Maximum gap near the Fermi level and maximum atomic spin moment for point defects in crystals that contain nitrogen, as calculated

We list below the maximum gap near the Fermi level and maximum atomic spin moment of 11 point defects in crystals that contain nitrogen. None of these numbers is measured: all come from PBE calculations run in VASP 6.6.1.

```json
[
  {"crystal": "AlN", "crystal structure": "rock salt", "defect": "N vacancy, cell of 31 atoms", "max. gap near the Fermi level (eV)": 3.15, "max. spin moment of an atom (μB)": 0.03},
  {"crystal": "ScAlIn2N4", "crystal structure": "P-42m", "defect": "6.25% Cd", "max. gap near the Fermi level (eV)": 1.09, "max. spin moment of an atom (μB)": 0.11},
  {"crystal": "Sc4AlInN6", "crystal structure": "C2/m", "defect": "Cd-doped, cell of 24 atoms", "max. gap near the Fermi level (eV)": 1.10, "max. spin moment of an atom (μB)": 0.14},
  {"crystal": "Al2GaN3", "crystal structure": "Cmc2_1", "defect": "N-on-Al antisite (site 2 of 2), cell of 24 atoms", "max. gap near the Fermi level (eV)": 0.40, "max. spin moment of an atom (μB)": 0.16},
  {"crystal": "ScAlN2", "crystal structure": "Pmn2_1", "defect": "N vacancy (next to 3 Al and 1 Sc), cell of 31 atoms", "max. gap near the Fermi level (eV)": 1.18, "max. spin moment of an atom (μB)": 0.17},
  {"crystal": "Y2CBrN3", "crystal structure": "Cmmm", "defect": "Ge-doped, cell of 28 atoms", "max. gap near the Fermi level (eV)": 0.67, "max. spin moment of an atom (μB)": 0.20},
  {"crystal": "LiSiNO", "crystal structure": "Pca2_1", "defect": "Cd-doped, cell of 32 atoms", "max. gap near the Fermi level (eV)": 2.98, "max. spin moment of an atom (μB)": 0.23},
  {"crystal": "Ta3NbN4O4", "crystal structure": "Cm", "defect": "8.33% C", "max. gap near the Fermi level (eV)": 1.31, "max. spin moment of an atom (μB)": 0.25},
  {"crystal": "Al5GaN6", "crystal structure": "Cm", "defect": "5.56% C", "max. gap near the Fermi level (eV)": 2.83, "max. spin moment of an atom (μB)": 0.28},
  {"crystal": "BN", "crystal structure": "–", "defect": "6.25% C, sheet", "max. gap near the Fermi level (eV)": 3.47, "max. spin moment of an atom (μB)": 0.28},
  {"crystal": "YSc2Al3N6", "crystal structure": "Cm", "defect": "Al vacancy (6-fold site), cell of 23 atoms", "max. gap near the Fermi level (eV)": 0.87, "max. spin moment of an atom (μB)": 0.28}
]
```

The maximum gap near the Fermi level ranges from 0.40 eV for the N-on-Al antisite in Al2GaN3 up to 3.47 eV for BN with 6.25% C. If we sort the crystals by maximum gap near the Fermi level, their maximum atomic spin moment follows no clear pattern. Splitting the table in two, we find a mean maximum gap near the Fermi level of 1.06 eV for the 4 crystals that contain scandium and of 2.12 eV for the rest.